### Calculated gap between filled and empty levels, maximum shift of a host atom and outward shift of the neighbours for tellurium vacancies in crystals that contain tellurium

Calculated gap between filled and empty levels, maximum shift of a host atom and outward shift of the neighbours are given for 13 tellurium vacancies in crystals that contain tellurium. The calculations were done with PBEsol in GPAW.

\begin{tabular}{lrrrrr}
\hline
crystal & crystal structure & defect & gap between filled and empty levels (eV) & max. shift of a host atom (Å) & mean outward shift of neighbours (Å) \\
\hline
Zn4Te3Se & Amm2 & Te vacancy (site 2 of 2), cell of 31 atoms & 0.862 & 1.246 & -0.240 \\
Ge3SnTe2Se2 & Pm & Te vacancy (site 2 of 2), cell of 31 atoms & 0.000 & 1.184 & -0.226 \\
ZnTe & zinc blende & Te vacancy, cell of 31 atoms & 1.554 & 0.889 & -0.131 \\
ZnCdTe2 & P3m1 & Te vacancy (next to 3 Cd and 1 Zn), cell of 35 atoms & 1.048 & 0.764 & -0.370 \\
HfTe2 & – & Te vacancy, sheet, cell of 35 atoms & 0.000 & 0.402 & 0.400 \\
BaSrGa4Te8 & C2 & Te vacancy (site 2 of 4), cell of 27 atoms & 0.369 & 0.401 & -0.278 \\
HfTeSe & – & Te vacancy, sheet, cell of 35 atoms & 0.000 & 0.389 & 0.378 \\
HfTeS & – & Te vacancy, sheet, cell of 35 atoms & 0.000 & 0.356 & 0.343 \\
ScSbTe2Se & – & Te vacancy (next to 3 Sc), sheet, cell of 34 atoms & 0.000 & 0.287 & 0.281 \\
InSb3Te6 & – & Te vacancy (site 1 of 6), sheet, cell of 19 atoms & 0.000 & 0.256 & 0.124 \\
Pb4TeSeS2 & C2/m & Te vacancy, cell of 31 atoms & 0.234 & 0.184 & -0.130 \\
MoTe2 & – & Te vacancy, sheet, cell of 35 atoms & 0.864 & 0.166 & -0.065 \\
KNaLi2Te2 & Pmma & Te vacancy (site 1 of 2), cell of 23 atoms & 0.298 & 0.114 & 0.009 \\
\hline
\end{tabular}

Of all entries, the outward shift of the neighbours of the Te vacancy in HfTe2 is largest (0.400 Å). That of the Te vacancy in ZnCdTe2 is smallest (−0.370 Å). When the crystals are compared, a larger outward shift of the neighbours is usually matched by a smaller gap between filled and empty levels. The Te vacancy in KNaLi2Te2 is an exception. Its outward shift of the neighbours is larger than that of the Te vacancy in Ge3SnTe2Se2 (0.009 Å against −0.226 Å). Yet its gap between filled and empty levels, 0.298 eV, is larger than that of the Te vacancy in Ge3SnTe2Se2, 0.000 eV. A close pair in outward shift of the neighbours is formed by the Te vacancy in ZnTe and the Te vacancy in Pb4TeSeS2, with −0.131 Å and −0.130 Å. In gap between filled and empty levels they are clearly apart: 1.554 eV and 0.234 eV. Of these crystals, 3 contain hafnium. Their mean outward shift of the neighbours is 0.374 Å. For the others, it is −0.103 Å.